**Calculated band gap, electron affinity and ionisation energy of films that contain zinc**

The band gap, electron affinity and ionisation energy of 7 films that contain zinc were computed with PBE0@PBE. GPAW was used for all runs, and the table shows the results. Relaxation of the structures was done earlier, with PBE.

```
crystal            crystal structure    film  band gap (eV)  electron affinity (eV)  ionisation energy (eV)
ZnTe(110)                zinc blende   6.6 Å            3.2                    3.02                     6.2
ZnO(10-10)                  wurtzite  11.4 Å            3.2                    4.55                     7.8
MgZnO2(11-20)                   R-3m   9.1 Å            3.5                    3.15                     6.7
ZnCd2Te2S(010)                    Cm   4.4 Å            3.7                    2.88                     6.5
ZnCd2SeS2(11-20)                P3m1   4.1 Å            3.9                    3.19                     7.0
MgZn3Se2S2(11-20)               P3m1  10.0 Å            3.9                    3.08                     7.0
ZnS(10-10)                  wurtzite  10.0 Å            4.1                    3.14                     7.2
```

The electron affinity and the ionisation energy tend to rise together. A larger electron affinity usually comes with a higher ionisation energy. An exception to the trend: MgZnO2(11-20) has a larger electron affinity than MgZn3Se2S2(11-20) (3.15 eV against 3.08 eV), but a lower ionisation energy (6.7 eV against 7.0 eV).